This table holds calculated values of the volume per atom, transverse speed of sound and Young's modulus for 13 crystals that contain indium, obtained with PBEsol in the unnamed code.

```
crystal                volume per atom (Å³)  transverse speed of sound (km/s)  Young's modulus (GPa)
Li2In4Bi2SeS3 (C2)                     27.3                              1.57                     35
GaIn3As4 (P3m1)                        26.8                              2.23                     71
In2Se3 (Immm)                          26.0                              1.85                     51
ZnInAsSe (R3m)                         25.4                              2.18                     68
Al5InP6 (P31m)                         21.2                              3.83                    107
GaInAsN (Pmc2_1)                       18.5                              2.60                    109
Al3InS6 (R3)                           18.2                              3.59                    118
AlIn3N4 (Pm)                           14.1                              3.20                    169
Y5In3O12 (P1)                          13.2                              3.13                    160
InNi4Ge3 (Im-3m)                       13.2                              1.63                     68
Sc3Al3Ga2In3BN12 (P3)                  12.2                              3.69                    180
TiInN2 (P4/nmm)                        11.0                              4.28                    326
Sc3AlInN5 (R3m)                        10.9                              4.97                    326
```

Crystals with a higher Young's modulus tend to have a higher transverse speed of sound as well, though the relation is not strict. The tendency does not hold for AlIn3N4 and Al5InP6. With 169 GPa against 107 GPa, AlIn3N4 has the higher Young's modulus, yet its transverse speed of sound is lower: 3.20 km/s against 3.83 km/s. The transverse speed of sound ranges from 1.57 km/s for Li2In4Bi2SeS3 to 4.97 km/s for Sc3AlInN5.

Some of these crystals exist only on paper, and calculations of this kind do not show which of them can be made.